We calculated mean nearest-neighbour distance and band gap for 19 crystals of space group P-4m2. The runs used HSE06 in VASP. Results are in the table.

```
crystal,mean nearest-neighbour distance (Å),band gap (eV)
Na4InBH8Cl2O8,1.379,5.5
SiSn3O8,1.778,4.1
B2SbAs,2.156,1.2
MnBeSe2,2.342,2.0
Al3CuAs2S2,2.361,2.3
AgGaS2,2.364,1.8
Al3CuAs2Se2,2.437,2.1
Ga3CuP2Te2,2.457,1.2
AlAgSe2,2.476,1.8
Mg2SeS,2.490,3.8
Zn3CdSe4,2.497,2.0
Ga3CuAs2Te2,2.507,0.9
Al3CuAs2Te2,2.514,1.6
Ti2PdPtGe2,2.557,1.1
HgPbS2,2.655,1.2
Li2Mg2BiAs,2.753,1.1
MnCdTe2,2.790,1.6
MgHgTe2,2.808,1.4
ZnPbTe2,2.809,0.8
```

Sorting by mean nearest-neighbour distance roughly reverses the order by band gap. A larger mean nearest-neighbour distance mostly means a smaller band gap. Compare Zn3CdSe4 and B2SbAs. Mean nearest-neighbour distance: 2.497 Å and 2.156 Å. Band gap: 2.0 eV and 1.2 eV. So Zn3CdSe4 has the larger mean nearest-neighbour distance but the larger band gap.

The mean nearest-neighbour distance ranges from 1.379 Å for Na4InBH8Cl2O8 to 2.809 Å for ZnPbTe2. A similar mean nearest-neighbour distance does not mean a similar band gap. Mg2SeS and Al3CuAs2Te2 show 2.490 Å and 2.514 Å, but 3.8 eV and 1.6 eV. Moving down the group in Al3CuAs2S2 2.361 Å, Al3CuAs2Se2 2.437 Å, Al3CuAs2Te2 2.514 Å, the mean nearest-neighbour distance increases every time.